Density, mean nearest-neighbour distance, Fermi velocity and density of states near the Fermi level of crystals of space group R3m that contain nitrogen: calculated values

The table lists the density, mean nearest-neighbour distance, Fermi velocity and density of states near the Fermi level of 6 crystals of space group R3m that contain nitrogen. I calculated all values with SCAN in VASP. Whether each of these crystals can actually be made is not something these calculations show, and some exist only on paper.

| crystal | density (g/cm³) | mean nearest-neighbour distance (Å) | mean Fermi velocity (×10⁵ m/s) | DOS within 0.2 eV of the Fermi level (states/eV per atom) |
|---|---|---|---|---|
| TiNbCN | 6.7 | 2.16 | 6.4 | 0.336 |
| TiN | 5.4 | 2.09 | 2.8 | 0.172 |
| HfTiCN | 9.7 | 2.20 | 6.8 | 0.289 |
| GaInSbN | 6.2 | 2.19 | 4.4 | 0.202 |
| ZrTiCN | 6.1 | 2.21 | 6.8 | 0.292 |
| TiMoCN | 7.1 | 2.12 | 5.5 | 0.364 |

At the top of the mean nearest-neighbour distance range is ZrTiCN with 2.21 Å, and at the bottom is TiN with 2.09 Å. Where the mean nearest-neighbour distance is larger, the Fermi velocity is mostly higher too. Against this trend, GaInSbN has a Fermi velocity of 4.4 ×10⁵ m/s, which is lower than the 6.4 ×10⁵ m/s of TiNbCN, although its mean nearest-neighbour distance of 2.19 Å is larger than the 2.16 Å of TiNbCN.